Defect formation energy, outward shift of the neighbours, maximum shift of a host atom and density of states near the Fermi level of titanium vacancies in crystals that contain germanium

Below are defect formation energy, outward shift of the neighbours, maximum shift of a host atom and density of states near the Fermi level of 7 titanium vacancies in crystals that contain germanium. All values come from PBEsol calculations in the unnamed code.

```json
[
  {"crystal": "Ti5Ge3", "crystal structure": "P6_3/mcm", "defect": "Ti vacancy (8-fold site), cell of 31 atoms", "defect formation energy (eV)": 1.31, "mean outward shift of neighbours (Å)": -0.06, "max. shift of a host atom (Å)": 0.095, "DOS within 0.4 eV of the Fermi level (states/eV per atom)": 0.77},
  {"crystal": "Ti10Si3Ge3", "crystal structure": "P-62m", "defect": "Ti vacancy (5-fold site), cell of 31 atoms", "defect formation energy (eV)": 3.41, "mean outward shift of neighbours (Å)": -0.04, "max. shift of a host atom (Å)": 0.096, "DOS within 0.4 eV of the Fermi level (states/eV per atom)": 0.73},
  {"crystal": "Ti5Ge3N", "crystal structure": "P6_3/mcm", "defect": "Ti vacancy (8-fold site), cell of 35 atoms", "defect formation energy (eV)": 2.41, "mean outward shift of neighbours (Å)": -0.08, "max. shift of a host atom (Å)": 0.098, "DOS within 0.4 eV of the Fermi level (states/eV per atom)": 0.62},
  {"crystal": "Ti2SiGe", "crystal structure": "Pm", "defect": "Ti vacancy (site 6 of 8), cell of 31 atoms", "defect formation energy (eV)": 1.84, "mean outward shift of neighbours (Å)": -0.04, "max. shift of a host atom (Å)": 0.102, "DOS within 0.4 eV of the Fermi level (states/eV per atom)": 0.62},
  {"crystal": "TiVGe4", "crystal structure": "F222", "defect": "Ti vacancy, cell of 35 atoms", "defect formation energy (eV)": 2.69, "mean outward shift of neighbours (Å)": -0.07, "max. shift of a host atom (Å)": 0.148, "DOS within 0.4 eV of the Fermi level (states/eV per atom)": 0.46},
  {"crystal": "TiGe2", "crystal structure": "Fddd", "defect": "Ti vacancy, cell of 35 atoms", "defect formation energy (eV)": 1.72, "mean outward shift of neighbours (Å)": -0.04, "max. shift of a host atom (Å)": 0.123, "DOS within 0.4 eV of the Fermi level (states/eV per atom)": 0.45},
  {"crystal": "Ti4Si5Ge3", "crystal structure": "C2", "defect": "Ti vacancy (site 2 of 3), cell of 35 atoms", "defect formation energy (eV)": 3.72, "mean outward shift of neighbours (Å)": -0.04, "max. shift of a host atom (Å)": 0.185, "DOS within 0.4 eV of the Fermi level (states/eV per atom)": 0.42}
]
```

In most cases, the density of states near the Fermi level decreases as the maximum shift of a host atom increases. The Ti vacancy in TiVGe4 departs from this. Its maximum shift of a host atom is larger than that of the Ti vacancy in TiGe2 (0.148 Å against 0.123 Å), yet its density of states near the Fermi level is higher (0.46 states/eV per atom against 0.45 states/eV per atom). The maximum shift of a host atom ranges from 0.095 Å for the Ti vacancy in Ti5Ge3 to 0.185 Å for the Ti vacancy in Ti4Si5Ge3. The defects are neutral, and their energies are for atoms exchanged with the pure elements.